For 10 point defects in crystals that contain sulfur, the table gives change in volume per atom and distance to the site's neighbours as calculated with rVV10 in the unnamed code.

```
crystal	crystal structure	defect	change in volume (%)	mean distance to neighbours (Å)
Bi2Te2S	R-3m	Se-doped, cell of 35 atoms	-0.962	2.9146
Zr2Sn2SeS7	P3m1	3.57% Br	0.501	2.8471
HfS2	CdI2 type	5.56% Ge	-0.982	2.8387
MoS2	P6_3/mmc	K-doped, cell of 24 atoms	5.356	2.7747
GeSnS3	P2_1/c	Bi-doped, cell of 40 atoms	2.110	2.7584
Sb2S3	Pnma	As-doped, cell of 40 atoms	0.283	2.7577
Ga8Se5S3	P3m1	Sn-doped, cell of 48 atoms	1.317	2.6968
Ge8Se7S	Pm	12.5% Ga	-0.661	2.6238
WS2	P6_3/mmc	Er-doped, cell of 24 atoms	3.658	2.5934
Sb2AsS2	C2/m	Si-doped, cell of 30 atoms	-0.127	2.5913
```

The change in volume per atom is largest for K-doped MoS2 and smallest for HfS2 with 5.56% Ge, at 5.356 % and −0.982 %. Across this table, distance to the site's neighbours and change in volume per atom are not clearly related.